Calculated values of volume per atom and density are given for 8 crystals of space group I4/mmm. All calculations were carried out in VASP at the PBEsol+D3(BJ) level.

<table>
<tr><th>crystal</th><th>volume per atom (Å³)</th><th>density (g/cm³)</th></tr>
<tr><td>Rb</td><td>78.6</td><td>1.8</td></tr>
<tr><td>Cs</td><td>99.3</td><td>2.2</td></tr>
<tr><td>Al2Cu</td><td>15.2</td><td>4.3</td></tr>
<tr><td>LaC2</td><td>16.1</td><td>5.6</td></tr>
<tr><td>Ga</td><td>16.8</td><td>6.9</td></tr>
<tr><td>Sn</td><td>25.4</td><td>7.8</td></tr>
<tr><td>Cu</td><td>10.9</td><td>9.7</td></tr>
<tr><td>HfH3</td><td>6.6</td><td>11.4</td></tr>
</table>

The densities range from 1.8 g/cm³ for Rb to 11.4 g/cm³ for HfH3. When the crystals are compared in pairs, the one with the higher density usually has the smaller volume per atom. This does not hold for Sn compared with Al2Cu. With a higher density, 7.8 g/cm³ versus 4.3 g/cm³, Sn nonetheless has a larger volume per atom, 25.4 Å³ versus 15.2 Å³. The mean atomic mass is 118.71 u for Sn and 39.17 u for Al2Cu. This difference accounts for the greater density of Sn, even though its volume per atom is larger.